# Results for aluminium-doped crystals that contain nitrogen: distance to the site's neighbours, substitution energy and change in volume per atom

The table below lists the distance to the site's neighbours, substitution energy and change in volume per atom of 11 aluminium-doped crystals that contain nitrogen, which we calculate with PBEsol in VASP 6.6.1.

```
crystal    crystal structure                      defect  mean distance to neighbours (Å)  substitution energy (eV)  change in volume (%)
YSc2N3                  Immm  Al-doped, cell of 30 atoms                            2.233                       2.5                 -1.21
In3TlN4                 P3m1  Al-doped, cell of 32 atoms                            1.957                      -2.4                 -2.29
Sc2GaN3                P-3m1  Al-doped, cell of 24 atoms                            2.114                      -2.1                 -0.83
Mg2SiGeN4               P2_1  Al-doped, cell of 32 atoms                            1.871                       2.3                  1.49
Ge2SiN4               P2_1/m  Al-doped, cell of 28 atoms                            1.844                      -1.0                  0.27
Ga2InN3               Cmc2_1  Al-doped, cell of 24 atoms                            1.933                      -2.8                 -3.05
Si2N2O                Cmc2_1  Al-doped, cell of 30 atoms                            1.814                       1.9                  2.17
Si3N4                 P6_3/m  Al-doped, cell of 28 atoms                            1.833                       1.5                  1.61
ScTiN2                P4/mmm  Al-doped, cell of 32 atoms                            2.070                       1.8                 -1.60
Si2GeN4                I-42d  Al-doped, cell of 28 atoms                            1.858                       1.2                  1.55
HfGe5N8                  I-4  Al-doped, cell of 28 atoms                            1.912                      -1.4                  0.24
```

The table shows a general tendency for the change in volume per atom to decrease as the distance to the site's neighbours increases, although not in every case. Compared with Al-doped Ga2InN3, Al-doped YSc2N3 has a larger distance to the site's neighbours, 2.233 Å against 1.933 Å, but a change in volume per atom that is larger, -1.21 % against -3.05 %.

For the crystals that contain silicon, 5 in number, the mean change in volume per atom is 1.42 %, while the remaining crystals average -1.46 %. Al-doped Si2N2O has the largest change in volume per atom in the table, 2.17 %, and Al-doped Ga2InN3 has the smallest, -3.05 %. All defects here carry no charge. Their energies assume exchange of atoms with the pure elements.